This table lists the electron affinity and band gap of 9 films that contain zinc. We calculate all values with HSE06 in VASP 6.6.1. A prior relaxation with PBEsol provides the crystal structures for these calculations.

| crystal | crystal structure | film | electron affinity (eV) | band gap (eV) |
|---|---|---|---|---|
| Zn3W3Se4O8(001) | – | 7 Å, Se at the surface | 4.47 | 0.7 |
| ZnCd3Se2S2(010) | Cm | 10.3 Å | 3.78 | 2.7 |
| ZnSe(110) | – | 8 Å, Se at the surface | 3.31 | 3.0 |
| Mg5ZnO6(010) | Cmmm | 6.3 Å | 1.73 | 3.8 |
| ZnBe3Cd2Te3Se3(10-10) | P31m | 12.2 Å | 3.27 | 2.7 |
| ZnS(110) | zinc blende | 3.8 Å | 2.77 | 4.0 |
| Zn3CdHgS5(11-20) | R3m | 3.9 Å | 3.43 | 3.2 |
| ZnGeN2(010) | Pna2_1 | 16.0 Å | 3.90 | 3.0 |
| Zn2NCl(100) | Pna2_1 | 9.1 Å | 3.38 | 3.1 |

A larger band gap generally goes with a smaller electron affinity in this table. Compare Zn3CdHgS5(11-20) with ZnBe3Cd2Te3Se3(10-10): Zn3CdHgS5(11-20) has a larger band gap (3.2 eV against 2.7 eV), and still its electron affinity is larger (3.43 eV against 3.27 eV). For the 4 crystals that contain selenium, the band gap averages 2.3 eV, compared with 3.4 eV for the rest.